**Calculated mean nearest-neighbour distances of crystals that contain carbon**

This table gives calculated mean nearest-neighbour distances for 13 crystals that contain carbon. The calculations used PET-OMat-S and were run in UPET. Unlike the other columns, the mean atomic mass is derived from the formula rather than from the calculations.

| crystal | mean nearest-neighbour distance (Å) | mean atomic mass (u) |
|---|---|---|
| TaNbW2C3 (R3m) | 2.174 | 96.80 |
| Cs4AgRhC4 (P-3m1) | 2.267 | 79.05 |
| Fe3Co3Pb2C2 (Pmmm) | 2.107 | 78.28 |
| TaNbC2 (P-6) | 2.150 | 74.47 |
| Ti2TaSiC2 (P3m1) | 2.232 | 54.80 |
| Na2Zn2TeC (Pmm2) | 2.405 | 52.73 |
| Si5Sn3C4 (P3m1) | 2.066 | 45.38 |
| SiGe4C3 (P-43m) | 2.090 | 44.33 |
| Si8Ge5C3 (Pm) | 2.129 | 38.99 |
| Si5GeC2 (R3m) | 2.083 | 29.63 |
| Si3GeC4 (P3m1) | 1.904 | 25.62 |
| CaCN2 (R-3m) | 1.549 | 20.03 |
| CO2 (C2/c) | 1.387 | 14.67 |

At 2.405 Å, Na2Zn2TeC has the largest mean nearest-neighbour distance in the table, and CO2, at 1.387 Å, has the smallest. As a rule, though with some exceptions, the mean nearest-neighbour distance is larger for crystals whose mean atomic mass is higher. Compared with Na2Zn2TeC, TaNbW2C3 has a higher mean atomic mass (96.80 u versus 52.73 u) but a smaller mean nearest-neighbour distance (2.174 Å versus 2.405 Å), contrary to the general pattern. Calculations of this kind do not show whether all of these crystals can be made, and some of them exist only on paper.